Computed formation energy, lattice parameter a and maximum zone-centre phonon frequency without LO shift for a set of crystals of space group P-42_1m

The following table reports calculated formation energy, lattice parameter a and maximum zone-centre phonon frequency without LO shift for 7 crystals of space group P-42_1m, obtained with PET-OMat-S in UPET.

\begin{tabular}{lrrr}
\hline
crystal & formation energy (eV/atom) & a (Å) & max. phonon at Γ, no LO shift (cm⁻¹) \\
\hline
AlAgTe2 & -0.1894 & 7.17 & 279.40 \\
AgInTe2 & -0.1551 & 7.36 & 133.11 \\
Ag3Se2 & -0.0527 & 7.06 & 167.00 \\
NaGe5 & 0.0294 & 5.68 & 268.87 \\
NaPb5 & 0.0444 & 6.74 & 157.71 \\
Au3Se2 & 0.1234 & 6.95 & 168.46 \\
NaSi5 & 0.1586 & 5.36 & 506.07 \\
\hline
\end{tabular}

The formation energy and the lattice parameter a are inversely correlated: where the formation energy is higher, the lattice parameter a is usually smaller. This trend is not without exceptions. Au3Se2 has a higher formation energy than NaGe5 (0.1234 eV/atom against 0.0294 eV/atom), yet its lattice parameter a is larger (6.95 Å against 5.68 Å). The 3 crystals that contain silver have a mean formation energy of -0.1324 eV/atom, compared with 0.0890 eV/atom for the remaining crystals.